Crystals that contain gallium: calculated Poisson's ratio, Debye temperature and density

The following table summarizes calculated Poisson's ratio, Debye temperature and density for 9 crystals that contain gallium. The calculations employed PBE+D3 as implemented in SIESTA 5.4.2.

```json
[
  {"crystal": "GaSb", "structure": "zinc blende", "Poisson's ratio": 0.251, "elastic Debye temperature (K)": 253.04, "density (g/cm³)": 5.3},
  {"crystal": "Al3GaSb4", "structure": "P-43m", "Poisson's ratio": 0.257, "elastic Debye temperature (K)": 281.68, "density (g/cm³)": 4.4},
  {"crystal": "GaP", "structure": "zinc blende", "Poisson's ratio": 0.234, "elastic Debye temperature (K)": 423.88, "density (g/cm³)": 4.0},
  {"crystal": "Ga3SbAs2", "structure": "I-4m2", "Poisson's ratio": 0.243, "elastic Debye temperature (K)": 294.10, "density (g/cm³)": 5.2},
  {"crystal": "Ga2CdS4", "structure": "I-4", "Poisson's ratio": 0.279, "elastic Debye temperature (K)": 275.45, "density (g/cm³)": 4.0},
  {"crystal": "AlGa3Sb4", "structure": "P-43m", "Poisson's ratio": 0.252, "elastic Debye temperature (K)": 262.84, "density (g/cm³)": 5.0},
  {"crystal": "GaAs", "structure": "zinc blende", "Poisson's ratio": 0.239, "elastic Debye temperature (K)": 334.33, "density (g/cm³)": 5.0},
  {"crystal": "Ga2CdSe4", "structure": "I-4", "Poisson's ratio": 0.283, "elastic Debye temperature (K)": 213.69, "density (g/cm³)": 5.2},
  {"crystal": "Ga4As3P", "structure": "P-43m", "Poisson's ratio": 0.246, "elastic Debye temperature (K)": 353.20, "density (g/cm³)": 4.9}
]
```

The highest Poisson's ratio in the table, 0.283, belongs to Ga2CdSe4, and the lowest, 0.234, to GaP. With some exceptions, the crystals with a higher Poisson's ratio show a lower Debye temperature. This tendency is not without exceptions. Although Al3GaSb4 has the higher Poisson's ratio (0.257 against 0.251 for GaSb), its Debye temperature of 281.68 K is higher than that of GaSb, 253.04 K. Substitution down a single group, as in GaP 0.234, GaAs 0.239, GaSb 0.251, raises the Poisson's ratio at each step. The mean Poisson's ratio is 0.243 for the 3 crystals that contain arsenic and 0.259 for all others.